Crystals of space group P4/mmm, calculated elastic constant C44, volume per atom, elastic constant C11 and elastic constant C13

Listed: elastic constant C44, volume per atom, elastic constant C11 and elastic constant C13 of 7 crystals of space group P4/mmm. All values were calculated with MACE-MPA-0 in MACE.

| crystal | C44 (GPa) | volume per atom (Å³) | C11 (GPa) | C13 (GPa) |
|---|---|---|---|---|
| NaGa6Pd | 17.19 | 19.9 | 69.0 | 44.1 |
| TaWGe2 | 10.07 | 17.1 | 169.6 | 44.2 |
| Ba2ScTaO6 | 87.29 | 14.5 | 290.4 | 81.5 |
| Ti2FeSnC | 72.82 | 13.6 | 295.8 | 121.9 |
| AlCu9Pt2 | 85.96 | 12.8 | 183.9 | 131.8 |
| FeCo2Pt3 | 128.10 | 13.7 | 402.9 | 177.1 |
| CoRuMo2 | 118.61 | 14.0 | 381.5 | 204.9 |

Of all entries, the volume per atom is largest for NaGa6Pd, at 19.9 Å³, and smallest for AlCu9Pt2, at 12.8 Å³. A tendency is seen for the volume per atom to be smaller in crystals whose elastic constant C13 is higher. Against the tendency, the volume per atom of CoRuMo2 is larger than that of Ti2FeSnC (14.0 Å³ against 13.6 Å³), although CoRuMo2 has the higher elastic constant C13 (204.9 GPa against 121.9 GPa).